### Calculated density of states near the Fermi level and work function for films with (110) faces

Below are 10 films with (110) faces with their density of states near the Fermi level and work function, all computed at the PBE level using GPAW 26.7.0. Before these calculations, the crystal structures were relaxed with PBEsol.

| crystal | crystal structure | film | DOS within 0.2 eV of the Fermi level (states/eV per atom) | work function (eV) |
|---|---|---|---|---|
| Li2GaIr(110) | F-43m | 6.3 Å | 0.23 | 3.70 |
| Al2CuRu(110) | P4/mmm | 8.6 Å | 0.39 | 4.73 |
| Al(110) | fcc | 5.6 Å | 0.44 | 4.11 |
| ScInCu2(110) | Heusler | 8.9 Å | 0.57 | 3.95 |
| Au7Pt2(110) | – | 13 Å, Pt at the surface | 0.59 | 5.13 |
| Ta3Al2Co(110) | – | 12 Å, Co at the surface | 1.05 | 4.09 |
| TaNb3(110) | Fm-3m | 6.9 Å | 1.34 | 4.65 |
| AgSe(110) | zinc blende | 6.2 Å | 1.36 | 5.69 |
| ScZrCu2(110) | P4/mmm | 4.5 Å | 1.37 | 3.53 |
| V(110) | bcc | 8.4 Å | 1.58 | 4.78 |

Within this set, density of states near the Fermi level and work function appear unrelated. Of all entries, AgSe(110) has the largest work function, at 5.69 eV, and ScZrCu2(110) the smallest, at 3.53 eV. Compare AgSe(110) and ScZrCu2(110). Their densities of states near the Fermi level are close, 1.36 states/eV per atom and 1.37 states/eV per atom, yet their work functions are 5.69 eV and 3.53 eV.